### Table of minimum direct gap and electron affinity across sheets that contain tin

Using HSE06@PBE in GPAW 26.7.0, we computed the minimum direct gap and electron affinity of 12 sheets that contain tin. The table summarizes what came out. Structural relaxation was done separately, with PBE+D3(BJ), ahead of the calculations reported here.

```
crystal                       form  minimum direct gap (eV)  electron affinity (eV)
ZrSn3S8               single layer                    2.258                    5.45
BaSnF4                single layer                    5.567                    1.21
SnSe2      turned 180°, Se over Se                    1.591                    5.17
Hf2SnS6                   2 layers                    2.498                    5.18
HfSnSe4               single layer                    1.757                    4.89
HgSnSe2                   4 layers                    1.433                    4.73
ZrSnN2Cl2                 2 layers                    2.816                    5.26
SnP2S6                single layer                    2.262                    4.61
SnO2                      3 layers                    3.764                    5.97
GeSnS4                single layer                    1.893                    5.33
SnO                       3 layers                    2.870                    3.12
ZrSnSe3S              single layer                    1.968                    4.86
```

The largest minimum direct gap in the table belongs to BaSnF4, and the smallest minimum direct gap belongs to HgSnSe2. The minimum direct gap and the electron affinity of these crystals do not follow each other in any clear way.